### Formation energy and transverse speed of sound of crystals of four elements

Here are 7 crystals of four elements with their formation energy and transverse speed of sound. The values come from MACE-MPA-0 calculations run in MACE 0.3.16.

| crystal | structure | formation energy (eV/atom) | transverse speed of sound (km/s) |
|---|---|---|---|
| MnFe2Ni2Pt3 | Pmmm | -0.19 | 2.585 |
| GePb2Se2S | Immm | -0.42 | 1.854 |
| Cd5TeSe2S2 | I-4m2 | -0.60 | 1.648 |
| ZnCd3SeS3 | Amm2 | -0.67 | 1.891 |
| HfTiSiGe | P2_1/m | -0.71 | 3.283 |
| LaMgNO | P4/mmm | -1.80 | 3.314 |
| BPSO3 | P1 | -1.82 | 4.465 |

Of all the crystals here, Cd5TeSe2S2 has the lowest transverse speed of sound, 1.648 km/s, and BPSO3 the highest, 4.465 km/s. As a rule, though with exceptions, the formation energy is lower where the transverse speed of sound is higher.

MnFe2Ni2Pt3 and Cd5TeSe2S2 go against this. MnFe2Ni2Pt3 has the higher transverse speed of sound of the two (2.585 km/s against 1.648 km/s), yet its formation energy is higher: -0.19 eV/atom against -0.60 eV/atom. A similar transverse speed of sound doesn't mean a similar formation energy. HfTiSiGe has 3.283 km/s and LaMgNO has 3.314 km/s, but their formation energy comes out at -0.71 eV/atom and -1.80 eV/atom. For the 3 crystals that contain selenium, the transverse speed of sound averages 1.798 km/s. The others average 3.412 km/s.